Below, 13 crystals of space group I-4m2 are compared by their effective hole mass and minimum direct gap, each calculated with LAK as implemented in VASP 6.6.1.

```json
[
  {"crystal": "Hf2SiGeO8", "hole mass (mₑ)": 2.6, "minimum direct gap (eV)": 5.7},
  {"crystal": "YTaGe2O8", "hole mass (mₑ)": 2.8, "minimum direct gap (eV)": 4.4},
  {"crystal": "Hf2TiSiO8", "hole mass (mₑ)": 4.6, "minimum direct gap (eV)": 4.2},
  {"crystal": "Mg5SeS4", "hole mass (mₑ)": 1.1, "minimum direct gap (eV)": 4.1},
  {"crystal": "Ga3B2N5", "hole mass (mₑ)": 0.5, "minimum direct gap (eV)": 3.6},
  {"crystal": "NbGaO4", "hole mass (mₑ)": 1.4, "minimum direct gap (eV)": 2.4},
  {"crystal": "Al5As4P", "hole mass (mₑ)": 0.3, "minimum direct gap (eV)": 2.3},
  {"crystal": "HfSi2GeO8", "hole mass (mₑ)": 1.9, "minimum direct gap (eV)": 2.3},
  {"crystal": "Ga2In3P5", "hole mass (mₑ)": 0.2, "minimum direct gap (eV)": 1.6},
  {"crystal": "Ga3As2P", "hole mass (mₑ)": 0.2, "minimum direct gap (eV)": 1.5},
  {"crystal": "In2BP3", "hole mass (mₑ)": 0.2, "minimum direct gap (eV)": 0.9},
  {"crystal": "Si5Sn", "hole mass (mₑ)": 0.2, "minimum direct gap (eV)": 0.8},
  {"crystal": "Ga2InB2As5", "hole mass (mₑ)": 0.2, "minimum direct gap (eV)": 0.6}
]
```

Of the crystals in the table, 3 contain hafnium. Their mean effective hole mass is 3.0 mₑ, against 0.7 mₑ for the others. The minimum direct gap and the effective hole mass tend to rise together, with a larger minimum direct gap generally accompanied by a larger effective hole mass. Still, there are departures from the trend, such as Ga3B2N5 and HfSi2GeO8. Here Ga3B2N5 has the larger minimum direct gap, at 3.6 eV against 2.3 eV, while its effective hole mass is smaller, at 0.5 mₑ against 1.9 mₑ. Likewise, the minimum direct gap of Hf2SiGeO8 (5.7 eV) is larger than that of Hf2TiSiO8 (4.2 eV), even though the effective hole mass of Hf2SiGeO8 is smaller: 2.6 mₑ against 4.6 mₑ.